Table of boron interstitials with their defect formation energy and density of states near the Fermi level

The table below lists the defect formation energy and density of states near the Fermi level of 11 boron interstitials, all calculated with PBEsol in Quantum ESPRESSO.

| crystal | crystal structure | defect | defect formation energy (eV) | DOS within 0.4 eV of the Fermi level (states/eV per atom) |
|---|---|---|---|---|
| HfTiN2 | P-6m2 | B interstitial, cell of 37 atoms | 4.4 | 0.306 |
| YAl2 | cubic Laves | B interstitial, cell of 25 atoms | 1.8 | 0.420 |
| Al6Fe | Cmcm | B interstitial, cell of 29 atoms | 1.5 | 0.375 |
| W2MoN3 | R32 | B interstitial, cell of 25 atoms | 3.5 | 0.431 |
| Ba3NaN | P6_3/mmc | B interstitial, cell of 31 atoms | 0.7 | 0.831 |
| Ni2B | I4/mcm | B interstitial, cell of 25 atoms | 3.2 | 0.472 |
| CaIr2 | cubic Laves | B interstitial, cell of 25 atoms | 1.4 | 0.734 |
| VMo3N4 | P-3m1 | B interstitial, cell of 33 atoms | 4.2 | 0.454 |
| RuO2 | P4_2/mnm | B interstitial, cell of 25 atoms | −1.4 | 0.533 |
| BaRu2P2 | I4/mmm | B interstitial, cell of 26 atoms | 1.5 | 0.367 |
| WMoN2 | P6_3/mmc | B interstitial, cell of 33 atoms | 4.2 | 0.360 |

At the top end for density of states near the Fermi level is the B interstitial in Ba3NaN with 0.831 states/eV per atom. At the bottom is the B interstitial in HfTiN2 with 0.306 states/eV per atom. Broadly, the crystals with a higher defect formation energy are the ones with a lower density of states near the Fermi level, though there are exceptions. It doesn't hold for the B interstitial in VMo3N4 and the B interstitial in BaRu2P2. With 4.2 eV against 1.5 eV, the B interstitial in VMo3N4 has the higher defect formation energy of the two, yet its density of states near the Fermi level (0.454 states/eV per atom) is higher than that of the B interstitial in BaRu2P2 (0.367 states/eV per atom). The same thing happens with the B interstitial in Ni2B and the B interstitial in Al6Fe. The defect formation energy of the B interstitial in Ni2B is higher than that of the B interstitial in Al6Fe (3.2 eV vs. 1.5 eV), yet its density of states near the Fermi level is higher (0.472 states/eV per atom vs. 0.375 states/eV per atom).

For the defect energies, the atoms are taken from or given to the pure elements, and the defects carry no charge.